Below are 10 crystals of two elements with their effective electron mass and formation energy. The values come from WC calculations in GPAW 26.7.0.

```
crystal              electron mass (mₑ)  formation energy (eV/atom)
Cu3P (ReO3 type)                   0.28                       0.340
SiC (wurtzite)                     0.35                      -0.255
SiC (zinc blende)                  0.29                      -0.258
Be2C (antifluorite)                0.30                      -0.259
GaP (zinc blende)                  0.31                      -0.387
BP (wurtzite)                      0.34                      -0.436
AlAs (zinc blende)                 0.31                      -0.456
CaCl2 (rutile)                     0.91                      -2.455
SiO2 (rutile)                      0.43                      -2.715
SiO2 (P4_12_12)                    0.54                      -2.773
```

Where the formation energy is higher, the effective electron mass is mostly smaller. Compare SiC (wurtzite) with GaP: the formation energy is -0.255 eV/atom and -0.387 eV/atom respectively, so SiC (wurtzite) has the higher formation energy, yet its effective electron mass is larger (0.35 mₑ against 0.31 mₑ). CaCl2 has the largest effective electron mass in the table (0.91 mₑ) and Cu3P the smallest (0.28 mₑ).